# Comparison of films with (110) faces by band gap, ionisation energy and electron affinity

For 8 films with (110) faces, the band gap, ionisation energy and electron affinity given below were calculated with revPBE in SIESTA. Before these calculations, the geometries were relaxed with PBEsol.

```
crystal        crystal structure    film  band gap (eV)  ionisation energy (eV)  electron affinity (eV)
HfSiO4(110)             I4_1/amd   9.3 Å            4.6                     7.6                    3.02
Lu2Si2O7(110)               C2/m  10.6 Å            4.4                     6.3                    1.94
GaP(110)             zinc blende   9.6 Å            1.0                     5.2                    4.16
CdGeP2(110)                I-42d  10.1 Å            1.0                     5.2                    4.19
ScN(110)               rock salt   6.3 Å            0.9                     2.9                    1.98
InSb(110)            zinc blende   9.2 Å            0.9                     4.4                    3.47
InAs(110)            zinc blende  12.9 Å            0.8                     4.7                    3.92
ScInN2(110)               P4/mmm   4.6 Å            0.2                     3.6                    3.37
```

No crystal in the table exceeds HfSiO4(110) in band gap, at 4.6 eV, and none falls below ScInN2(110), at 0.2 eV. Crystals with a larger band gap tend to have a higher ionisation energy as well. ScN(110) is an exception: its band gap is larger than that of InAs(110) (0.9 eV against 0.8 eV), yet its ionisation energy is lower (2.9 eV against 4.7 eV). A mean band gap of 0.6 eV is found for the 3 crystals that contain indium, compared with 2.4 eV for all others.